## Electron affinity, ionisation energy and minimum direct gap: results for films that contain antimony

Below are 17 films that contain antimony with their electron affinity, ionisation energy and minimum direct gap. We computed them with r2SCAN, using VASP. Geometries were taken from an earlier relaxation with PBE.

| crystal | crystal structure | film | electron affinity (eV) | ionisation energy (eV) | minimum direct gap (eV) |
|---|---|---|---|---|---|
| Al5GaSb6(010) | Cm | 13.2 Å | 4.05 | 5.0 | 1.46 |
| Ga2SbP(110) | – | 9 Å, P at the surface | 4.54 | 5.1 | 0.68 |
| GaIn2Sb2As(010) | Imm2 | 6.7 Å | 4.59 | 4.8 | 0.47 |
| Al2InSb3(11-20) | P3m1 | 9.0 Å | 3.95 | 5.0 | 1.42 |
| Ga3Sb2As(100) | Imm2 | 8.6 Å | 3.97 | 4.9 | 1.17 |
| PtSb2(001) | Pa-3 | 6.5 Å | 4.56 | 4.8 | 0.35 |
| AgSbTe2(11-20) | R-3m | 8.7 Å | 3.97 | 4.4 | 0.68 |
| B2SbP(110) | – | 8 Å, P at the surface | 4.70 | 5.0 | 0.48 |
| BiSbSe3(100) | Pnma | 17.4 Å | 4.35 | 5.5 | 1.35 |
| Ga5Sb2As2P(100) | Imm2 | 4.2 Å | 3.82 | 5.4 | 1.73 |
| BiSb3Te3Se3(010) | Cm | 8.3 Å | 4.00 | 5.1 | 1.26 |
| BiSb(010) | P2_1/m | 11.2 Å | 4.38 | 4.6 | 0.24 |
| GaAlSb2(11-20) | P3m1 | 11.0 Å | 3.90 | 5.1 | 1.29 |
| Ba2AgSb(110) | Heusler | 14.8 Å | 2.56 | 3.0 | 0.62 |
| CuSbSe2(010) | Pnma | 4.0 Å | 4.33 | 5.1 | 1.06 |
| Al2Ga2BiSb2As(11-20) | – | 9 Å, As at the surface | 4.03 | 4.9 | 0.89 |
| AlIn2Sb2As(11-20) | P3m1 | 4.5 Å | 3.72 | 5.3 | 1.67 |

The largest minimum direct gap is found for Ga5Sb2As2P(100) (1.73 eV), the smallest minimum direct gap for BiSb(010) (0.24 eV). In most cases, the crystal with the higher ionisation energy also has the larger minimum direct gap. Not all crystals follow this. Ga2SbP(110) has a higher ionisation energy than Al5GaSb6(010), 5.1 eV against 5.0 eV. Its minimum direct gap, 0.68 eV, is still smaller than the 1.46 eV of Al5GaSb6(010). Ga2SbP(110) and Al2InSb3(11-20) have nearly the same ionisation energy (5.1 eV and 5.0 eV). Their minimum direct gap differs clearly: 0.68 eV against 1.42 eV. Of the crystals, 5 contain aluminium. Their mean minimum direct gap is 1.35 eV, against 0.84 eV for the others.